## Band gap and effective electron mass of crystals of three elements

What this table holds is the band gap and effective electron mass of 11 crystals of three elements. None of it is measured: every value comes from LDA calculations run in PySCF 2.15.1. The geometries used here come from an earlier relaxation with rev-vdW-DF2.

| crystal | band gap (eV) | electron mass (mₑ) |
|---|---|---|
| GeBi4Te7 (P-3m1) | 0.36 | 0.1 |
| Sn4SeS3 (Pm) | 0.61 | 0.2 |
| Ge8Se7S (Cm) | 0.65 | 0.2 |
| MgSnS2 (P4mm) | 0.48 | 0.3 |
| PtSn3Se8 (C2/m) | 0.32 | 0.3 |
| Sc2Ge2Te5 (P-3m1) | 0.43 | 0.4 |
| WMoSe4 (P-6m2) | 0.84 | 0.5 |
| W3TeS5 (Cm) | 0.79 | 0.5 |
| MoTeSe (P6_3mc) | 0.62 | 0.5 |
| CdSnCl4 (C2/m) | 2.70 | 0.6 |
| BaSnCl4 (R-3m) | 3.48 | 0.7 |

The band gap and the effective electron mass go the same way on the whole, in that the larger the one, the larger the other, as a rule rather than without fail. An exception is Ge8Se7S: its band gap is larger than that of Sc2Ge2Te5 (0.65 eV against 0.43 eV), yet its effective electron mass is smaller (0.2 mₑ against 0.4 mₑ). Of the crystals here, 5 contain tin. Their mean band gap is 1.52 eV, against 0.61 eV for the others. With LDA, the calculated band gaps are usually smaller than the measured values.